The table below lists transverse speed of sound, shear modulus and lattice parameter a for 9 crystals with the spinel structure, calculated with PBE in the unnamed code.

```
crystal	transverse speed of sound (km/s)	shear modulus (GPa)	a (Å)
Cd2SnO4	2.30	35.60	9.31
Zn2SnO4	2.75	47.05	8.76
Cr2CdS4	2.77	31.97	10.31
Al2CdS4	3.10	33.82	10.37
Mg2SnO4	3.77	66.92	8.67
MgCo2O4	3.80	72.70	8.17
MgGa2O4	3.88	75.61	8.45
AlCo2O4	3.90	74.98	8.25
Sc2ZnO4	4.18	74.68	8.80
```

- In most pairs of crystals, the one with the higher shear modulus also has the higher transverse speed of sound.
- Cd2SnO4 and Cr2CdS4 do not fit this pattern. Shear modulus is higher for Cd2SnO4 (35.60 GPa against 31.97 GPa), while its transverse speed of sound is lower (2.30 km/s against 2.77 km/s).
- Zn2SnO4 and Al2CdS4 also break the tendency. Zn2SnO4 has the higher shear modulus of the two, 47.05 GPa against 33.82 GPa, but its transverse speed of sound of 2.75 km/s is lower than the 3.10 km/s of Al2CdS4.
- Averaged over the 3 crystals that contain cadmium, shear modulus is 33.80 GPa. Over the other crystals it is 68.66 GPa.
- The highest shear modulus in the table belongs to MgGa2O4 at 75.61 GPa, the lowest to Cr2CdS4 at 31.97 GPa.